# Crystals of four elements compared by degrees of spin polarisation near the Fermi level

Calculated values of degrees of spin polarisation near the Fermi level for 9 crystals of four elements are collected in the table. The calculations used WC in GPAW. All structures come from an earlier relaxation with PBEsol, a different method. The column of mean atomic mass follows from the formula alone.

```
crystal      structure  mean atomic mass (u)  degree of spin polarisation (%)
TiAlSb2O6         Pmm2                    41                            53.72
FeCo3Ni3Pd       P-4m2                    64                            67.30
VPb2SbO6          Amm2                    68                            83.37
Ba2CeMoS6       P4/mmm                    70                            27.88
RuSnPb2O6         C2/m                    73                            93.88
VMnSbAs           P3m1                    76                            11.49
Fe5Co2NiPt2     P4/mmm                    85                            50.85
Mn3In2Re3C2      P-4m2                    98                            13.82
Ga2CuPt4Re        R-3m                   146                             0.12
```

In most cases, the degree of spin polarisation near the Fermi level is lower where the mean atomic mass is higher. RuSnPb2O6 runs against this: its mean atomic mass is higher than that of TiAlSb2O6 (73 u against 41 u), yet its degree of spin polarisation near the Fermi level, 93.88 %, is higher than the 53.72 % of TiAlSb2O6.